This table holds calculated density, band gap and volume per atom for 13 crystals that contain sulfur. The method was HSE06+D3, run in VASP. The mean atomic mass is not a calculated result. It follows directly from the formula.

```
crystal,structure,mean atomic mass (u),density (g/cm³),band gap (eV),volume per atom (Å³)
Bi2TeS2,R-3m,121.9,6.935,1.910,29.20
PtSnS4,P2/m,73.7,5.812,1.977,21.05
Bi4Te3SeS2,Cm,136.2,7.354,0.731,30.75
HfS2,R-3m,80.9,5.786,1.853,23.21
In8Se7S,R3m,94.0,5.218,1.245,29.90
ZrHf3S8,R-3m,73.6,5.235,1.798,23.34
Ga2SeS,Cm,62.6,4.209,2.072,24.70
AgCSN,P2_1/m,41.5,3.679,3.191,18.73
WMoS4,Cm,68.0,6.331,1.609,17.84
Ga4Se3S,Cm,68.5,4.667,2.113,24.36
HC5SIO,P2_1/c,26.2,2.523,2.010,17.26
Ga8Se5S3,P3m1,65.6,4.541,2.064,23.97
Bi6Te3Se4S2,C2/m,134.4,7.338,1.535,30.42
```

- The density ranges from 2.523 g/cm³ for HC5SIO to 7.354 g/cm³ for Bi4Te3SeS2.
- Here mean atomic mass and density mostly rise together. A higher mean atomic mass usually comes with a higher density.
- In8Se7S is an exception. Its mean atomic mass is higher than that of WMoS4 (94.0 u against 68.0 u). Yet its density is lower: 5.218 g/cm³ against 6.331 g/cm³.
- In8Se7S has the heavier atoms, yet it is the less dense of the two. The reason is space. Its volume per atom is 29.90 Å³, against 17.84 Å³ for WMoS4. Density is mean atomic mass over volume per atom, so this settles it.
- 3 crystals in the table contain tellurium. Their mean density is 7.209 g/cm³. The rest average 4.800 g/cm³.